# Films that contain hafnium: work function and mean nearest-neighbour distance

This table covers 10 films that contain hafnium. For each of them it gives the work function and mean nearest-neighbour distance. The values come from PBEsol calculations run in Quantum ESPRESSO.

```
crystal           crystal structure                    film  work function (eV)  mean nearest-neighbour distance (Å)
ZrHf4N5(010)                   Immm                   6.8 Å               2.373                               2.1899
HfN(001)                  rock salt                  13.5 Å               2.376                               2.1977
HfWN2(10-10)                  P-3m1                  10.1 Å               3.251                               2.1015
ZrHf2TiSi4(100)                   –  7 Å, Zr at the surface               3.614                               2.4991
Hf4Al2CN(11-20)               P-3m1                   4.8 Å               3.684                               2.2948
Zr2HfAl3Ni3(010)               Amm2                   5.9 Å               3.728                               2.5131
Hf2Ge(101)                   I4/mcm                   4.1 Å               3.847                               2.7648
HfPdSi(001)                    Pnma                   7.5 Å               3.988                               2.5499
ZrHfSi2(010)                 Pmc2_1                   5.2 Å               4.037                               2.5463
HfTiSi2(010)                 Pmc2_1                   5.1 Å               4.189                               2.4982
```

The work function and the mean nearest-neighbour distance tend to rise together. This holds for most, though not necessarily all, entries. Compare HfTiSi2(010) with Hf2Ge(101). HfTiSi2(010) has the larger work function of the two, 4.189 eV against 3.847 eV. Its mean nearest-neighbour distance is still smaller, 2.4982 Å against 2.7648 Å. This pair is an exception. Taken together, the 4 crystals that contain nitrogen average 2.921 eV in work function. The remaining crystals average 3.901 eV.